Mean nearest-neighbour distance and formation energy of crystals that contain sulfur

Calculated values (PBEsol, VASP) of the mean nearest-neighbour distance and formation energy for 9 crystals that contain sulfur follow. The formula alone determines the mean atomic mass given in the table.

```
crystal           mean nearest-neighbour distance (Å)  formation energy (eV/atom)  mean atomic mass (u)
LiNbSO (C2/m)                                    2.18                     -1.8132                    37
Sc4S3O3 (P2/m)                                   2.24                     -2.4964                    32
PdPtSe2S2 (P-1)                                  2.28                     -0.2913                    87
GaInS3 (Cc)                                      2.29                     -0.6052                    56
TlCuSeS (P-4)                                    2.39                     -0.2270                    95
LiY3TeSeS3 (P-6)                                 2.51                     -1.3814                    64
PtSnTe2S2 (Cm)                                   2.53                     -0.2912                   106
ScInSeS2 (P2/m)                                  2.56                     -0.9947                    61
SnPb5S6 (C2/m)                                   2.91                     -0.5335                   112
```

The largest mean nearest-neighbour distance in the table belongs to SnPb5S6 (2.91 Å), the smallest to LiNbSO (2.18 Å). Crystals with a larger mean nearest-neighbour distance mostly have a higher mean atomic mass as well. Compare ScInSeS2 with TlCuSeS: mean nearest-neighbour distance 2.56 Å against 2.39 Å, mean atomic mass 61 u against 95 u. The mean nearest-neighbour distance of ScInSeS2 is larger, yet its mean atomic mass is lower. Nearly equal mean nearest-neighbour distance does not mean nearly equal mean atomic mass. For LiY3TeSeS3 and PtSnTe2S2 the mean nearest-neighbour distance is 2.51 Å and 2.53 Å, the mean atomic mass 64 u and 106 u.